Substitution energy and maximum gap near the Fermi level computed for silver-doped crystals

Here are 15 silver-doped crystals. For each I give the substitution energy and maximum gap near the Fermi level as I calculated them at the PBEsol level with Quantum ESPRESSO.

| crystal | crystal structure | defect | substitution energy (eV) | max. gap near the Fermi level (eV) |
|---|---|---|---|---|
| RbCuO | I4/mmm | Ag-doped, cell of 36 atoms | 0.575 | 1.12 |
| MgCdSn2P4 | I-4 | Ag-doped, cell of 32 atoms | 1.130 | 0.79 |
| Sr2ZnN2 | I4/mmm | Ag-doped, cell of 25 atoms | 1.393 | 0.80 |
| YZnGaO4 | R3m | Ag-doped, cell of 28 atoms | 3.390 | 1.03 |
| ZrTi2Pb3O9 | Pmm2 | Ag-doped, cell of 30 atoms | 3.515 | 1.41 |
| Mg3ZnO4 | Pm-3m | Ag-doped, cell of 32 atoms | 3.541 | 1.41 |
| NaF | rock salt | Ag-doped, cell of 32 atoms | 3.804 | 3.15 |
| Mg3Zn5O8 | P3m1 | Ag-doped, cell of 48 atoms | 3.881 | 0.99 |
| KMgF3 | cubic perovskite | Ag-doped, cell of 35 atoms | 4.331 | 4.33 |
| Sr3CaSe4 | Pm-3m | Ag-doped, cell of 32 atoms | 5.370 | 1.83 |
| LiF | rock salt | Ag-doped, cell of 32 atoms | 5.559 | 3.97 |
| SrTiO3 | cubic perovskite | Ag-doped, cell of 40 atoms | 7.940 | 1.97 |
| SrCdF4 | R-3m | Ag-doped, cell of 24 atoms | 8.972 | 2.35 |
| SrF2 | fluorite | Ag-doped, cell of 24 atoms | 9.361 | 4.57 |
| TiSiO4 | P321 | Ag-doped, cell of 36 atoms | 12.386 | 2.89 |

- As far as I can see, substitution energy and maximum gap near the Fermi level tend to rise together here.
- One case that goes against this is Ag-doped SrCdF4 and Ag-doped KMgF3: Ag-doped SrCdF4 has the higher substitution energy of the two (8.972 eV against 4.331 eV), yet its maximum gap near the Fermi level of 2.35 eV is smaller than the 4.33 eV of Ag-doped KMgF3.
- I see this again for Ag-doped Mg3Zn5O8 against Ag-doped ZrTi2Pb3O9. The values of 3.881 eV and 3.515 eV make Ag-doped Mg3Zn5O8 the one with the higher substitution energy, whereas its maximum gap near the Fermi level, at 0.99 eV, is smaller than the value for Ag-doped ZrTi2Pb3O9, 1.41 eV.
- Among the 5 crystals that contain fluorine, the mean maximum gap near the Fermi level is 3.67 eV, compared with 1.42 eV for the remaining ones.

For the defect energies, atoms are exchanged with the pure elements, and the defects carry no charge.